Computed maximum gap near the Fermi level, distance to the site's neighbours and change in volume per atom for point defects in crystals that contain magnesium

Below: maximum gap near the Fermi level, distance to the site's neighbours and change in volume per atom for 21 point defects in crystals that contain magnesium, as calculated with PBEsol in VASP 6.6.1.

```
crystal	crystal structure	defect	max. gap near the Fermi level (eV)	mean distance to neighbours (Å)	change in volume (%)
MgCd3O4	Amm2	Sb-doped, cell of 32 atoms	0.9	2.1153	1.37
Mg2C	antifluorite	Ag-doped, cell of 24 atoms	1.0	2.4456	0.69
MgZnSe2	Cm	6.25% N	1.7	1.9978	-4.14
MgS	wurtzite	2.78% As	2.2	2.5895	0.57
MgAlGaO4	Imma	Zn-doped, cell of 28 atoms	3.7	1.9624	-0.10
Mg2SeS	P-4m2	As-doped, cell of 32 atoms	1.8	2.5879	0.34
Mg6ZnCdO8	P2/m	6.25% F	2.3	2.2482	2.75
MgTa2O6	P4_2/mnm	25% Zr	3.3	2.0863	2.56
Mg3Te2Se	Imm2	Al-doped, cell of 30 atoms	1.9	2.6116	-0.66
Mg3CdS4	R3m	In-doped, −1.5% biaxial strain in the (111) plane, cell of 32 atoms	2.1	2.6225	0.95
CaMg2As2	P-3m1	Se-doped, cell of 30 atoms	1.2	2.9017	0.13
MgZnCdO3	Cm	16.7% Ag	0.4	2.1794	-0.60
Mg4TeS3	P3m1	8.33% Cl	1.2	2.6510	1.53
Mg5ZnO6	C2/m	6.67% Au	1.0	2.2711	3.16
Mg3ZnSe4	R-3m	6.25% Br	0.9	2.8457	1.22
Mg2Pt3O8	R-3m	Bi-doped, cell of 26 atoms	1.2	2.3413	5.34
Mg6TeSeS4	P3	16.7% Ag	2.5	2.5058	0.20
MgO	rock salt	3.7% Bi	3.5	2.3211	4.81
MgZnO2	C2/m	Cl-doped, cell of 36 atoms	1.8	2.3761	5.66
MgMnO3	R-3	Ga-doped, cell of 40 atoms	1.6	2.0338	-0.10
Mg2ZnO3	Immm	H-doped, cell of 30 atoms	3.2	2.2102	2.26
```

No clear tendency linked the maximum gap near the Fermi level to the distance to the site's neighbours among these crystals.